## Crystals of space group P4/mmm: calculated density, Debye temperature and mean nearest-neighbour distance

The density, Debye temperature and mean nearest-neighbour distance of 12 crystals of space group P4/mmm are tabulated below. I obtained them from calculations with PBEsol, carried out in VASP 6.6.1.

| crystal | density (g/cm³) | elastic Debye temperature (K) | mean nearest-neighbour distance (Å) |
|---|---|---|---|
| PdIr | 17.424 | 379 | 2.72 |
| NiPt | 16.428 | 357 | 2.60 |
| LiInPt2 | 13.935 | 288 | 2.75 |
| ZrTiPb2O6 | 8.220 | 464 | 2.15 |
| BaZr2PbO6 | 7.170 | 476 | 2.25 |
| ZnSnTe2 | 6.751 | 198 | 2.99 |
| BaPbTe2 | 6.567 | 164 | 3.36 |
| Y2InCu | 6.355 | 264 | 3.12 |
| Al4CuPt | 6.084 | 356 | 2.52 |
| WMoO6 | 5.689 | 648 | 1.90 |
| RbKF2 | 3.288 | 268 | 2.74 |
| Na2AgN | 3.000 | 280 | 2.21 |

WMoO6 has the highest Debye temperature in the table, at 648 K, and BaPbTe2 the lowest Debye temperature, at 164 K. In general, a higher Debye temperature goes with a smaller mean nearest-neighbour distance in this set, with some exceptions. An example against the trend: PdIr has a higher Debye temperature than Na2AgN, 379 K compared with 280 K, and still a larger mean nearest-neighbour distance, 2.72 Å compared with 2.21 Å. The 3 crystals that contain oxygen have a mean Debye temperature of 529 K. For the others the mean is 284 K.